# Crystals of three elements: calculated elastic constant C13, volume per atom, transverse speed of sound and elastic constant C33

The table below summarises the elastic constant C13, volume per atom, transverse speed of sound and elastic constant C33 of 9 crystals of three elements. All values were obtained from PBEsol calculations performed in the unnamed code.

```
crystal  structure  C13 (GPa)  volume per atom (Å³)  transverse speed of sound (km/s)  C33 (GPa)
ZnBe6Ni       R-3m       39.3                  8.78                              4.35      327.5
Al4AsP3        R3m       44.6                 21.03                              4.02      159.7
MgCdO2      P4/nmm      102.8                 11.38                              3.27      224.6
MgZn2O3       P3m1      101.0                 11.82                              2.99      187.8
GaIn6P7         R3       38.5                 24.55                              2.71      130.4
LiInSe2   I4_1/amd       21.2                 21.46                              2.31       68.0
AlInPt6     P4/mmm      195.8                 15.23                              2.15      320.8
KGdTe2        R-3m       18.7                 34.86                              1.79       44.7
Li2PbF6       P321       24.4                 12.08                              1.78       50.7
```

In broad terms, the elastic constant C33 tends to be higher where the transverse speed of sound is higher. Al4AsP3 and AlInPt6 run counter to this tendency. The transverse speed of sound of Al4AsP3 (4.02 km/s) exceeds that of AlInPt6 (2.15 km/s), whereas the elastic constant C33 of Al4AsP3 (159.7 GPa) is lower than that of AlInPt6 (320.8 GPa). The highest transverse speed of sound in the table belongs to ZnBe6Ni (4.35 km/s), and the lowest to Li2PbF6 (1.78 km/s).